Below, the table shows the volume per atom and formation energy of 9 crystals of space group P4_2/mnm that contain oxygen, as we calculate them with PBE+U in VASP. The column for mean atomic mass needs no calculation, since the formula alone determines it.

```
crystal     volume per atom (Å³)  formation energy (eV/atom)  mean atomic mass (u)
Cr2SO6                       9.3                       -1.78                  25.8
Cr2SeO6                     10.2                       -1.74                  31.0
Cr2RuO6                     10.5                       -1.90                  33.5
Cr2TeO6                     10.9                       -2.02                  36.4
Li2VAgO3                    11.6                       -1.71                  31.5
Na6Mn2O5                    16.1                       -1.52                  25.2
K4Na2Ni2O5                  18.1                       -1.31                  30.8
NaMnTl2O3                   18.8                       -1.32                  76.4
Cs2K4Ni2O5                  21.5                       -1.29                  47.7
```

Most crystals follow one pattern here: the larger the volume per atom, the higher the formation energy. Compared with Cr2SO6, Cr2TeO6 goes against the trend. It has a larger volume per atom, 10.9 Å³ instead of 9.3 Å³, and still its formation energy of -2.02 eV/atom is lower than the -1.78 eV/atom of Cr2SO6. Taking the 4 crystals that contain chromium as one group, we obtain a mean formation energy of -1.86 eV/atom. The other crystals give -1.43 eV/atom. Along Cr2SO6 -1.78 eV/atom, Cr2SeO6 -1.74 eV/atom, Cr2TeO6 -2.02 eV/atom, where each step swaps one element for the next member of its group, the formation energy shows no consistent trend.